For 11 crystals of space group Fd-3m, the band gaps were computed at the WC level with FLEUR. The table gives the results. The crystal structures had been relaxed with PBEsol before these calculations. Unlike the other columns, the mean atomic mass comes from the formula and not from the calculations.

| crystal | band gap (eV) | mean atomic mass (u) |
|---|---|---|
| LiAl | 0.000 | 16.96 |
| Si3N4 | 3.302 | 20.04 |
| ScGaN2 | 1.320 | 35.67 |
| LiGa | 0.000 | 38.33 |
| Zr3N4 | 0.510 | 47.10 |
| CsAlO2 | 4.380 | 47.97 |
| La2Zr2O7 | 3.867 | 52.02 |
| Gd2Mo2O7 | 0.000 | 56.22 |
| LiCd | 0.000 | 59.67 |
| SnS2 | 1.057 | 60.94 |
| NaTl | 0.000 | 113.69 |

In these data, the band gap does not follow the mean atomic mass in any clear way. With mean atomic masses of 47.10 u and 47.97 u, Zr3N4 and CsAlO2 are close in mean atomic mass. Their band gaps differ clearly, at 0.510 eV and 4.380 eV.